## Point defects in crystals that contain titanium and their outward shift of the neighbours and defect formation energy

The table lists outward shift of the neighbours and defect formation energy for 12 point defects in crystals that contain titanium. All values were calculated with PBE in the unnamed code.

```
crystal     crystal structure                                             defect  mean outward shift of neighbours (Å)  defect formation energy (eV)
TiSiGe                   C2/c                Ge-on-Ti antisite, cell of 36 atoms                                 0.088                          4.11
TiNbAl2Ru4               R-3m                       Al vacancy, cell of 31 atoms                                 0.004                          4.93
Sr2TiSnO6                I4/m                Ti-on-Sr antisite, cell of 30 atoms                                −0.109                          2.00
Ba3Ti2TaO9             P4/mmm                       Ti vacancy, cell of 29 atoms                                 0.154                          9.14
TiSeS                       –                Se vacancy, sheet, cell of 35 atoms                                 0.350                          1.27
TiSiO4                     P2         Ti vacancy (site 2 of 2), cell of 35 atoms                                −0.121                         16.66
Ti3WC2                   Ima2                 Ti-on-W antisite, cell of 24 atoms                                 0.014                         −0.85
HfTi5W2C8                C2/m                        W vacancy, cell of 31 atoms                                 0.036                          4.15
Zr3TiN2                  Amm2         Zr vacancy (site 1 of 2), cell of 23 atoms                                 0.085                          3.34
LiTiO2               I4_1/amd                       Li vacancy, cell of 31 atoms                                 0.050                          1.48
ZrTiPb2O6                I4mm         O vacancy (next to 1 Zr), cell of 29 atoms                                 0.024                          5.05
ZrTi5N6                  C2/m  Zr-on-Ti antisite (site 1 of 3), cell of 24 atoms                                 0.061                          0.24
```

The outward shift of the neighbours and the defect formation energy of these crystals vary independently, as far as the table shows. Of all entries, the Ti vacancy in TiSiO4 has the highest defect formation energy (16.66 eV) and the Ti-on-W antisite in Ti3WC2 the lowest (−0.85 eV).

The defects are neutral, and their energies are for atoms exchanged with the pure elements.